Comparing mean nearest-neighbour distance, Poisson's ratio and elastic constant C12 across crystals with the rock-salt structure

Here we look at 8 crystals with the rock-salt structure. Their mean nearest-neighbour distance, Poisson's ratio and elastic constant C12 were calculated with HSE06, using the unnamed code, and are given in the table. Only the mean atomic mass is not a calculated result here. It follows from the formula alone.

| crystal | mean nearest-neighbour distance (Å) | Poisson's ratio | mean atomic mass (u) | C12 (GPa) |
|---|---|---|---|---|
| GaN | 2.105 | 0.23 | 41.87 | 185.94 |
| ZrC | 2.345 | 0.19 | 51.62 | 109.10 |
| MgSe | 2.733 | 0.22 | 51.64 | 36.87 |
| CdS | 2.727 | 0.30 | 72.23 | 55.06 |
| MgTe | 2.965 | 0.23 | 75.95 | 27.35 |
| TaB | 2.288 | 0.24 | 95.88 | 106.39 |
| PbS | 2.984 | 0.26 | 119.63 | 18.00 |
| TaGe | 2.609 | 0.31 | 126.79 | 49.03 |

The Poisson's ratio ranges from 0.19 for ZrC up to 0.31 for TaGe. When we compare the Poisson's ratio with the mean atomic mass, we see that a higher Poisson's ratio usually comes with a higher mean atomic mass. This does not hold for CdS and TaB, though: the Poisson's ratio of CdS is higher (0.30 compared with 0.24), yet its mean atomic mass is lower than that of TaB (72.23 u compared with 95.88 u).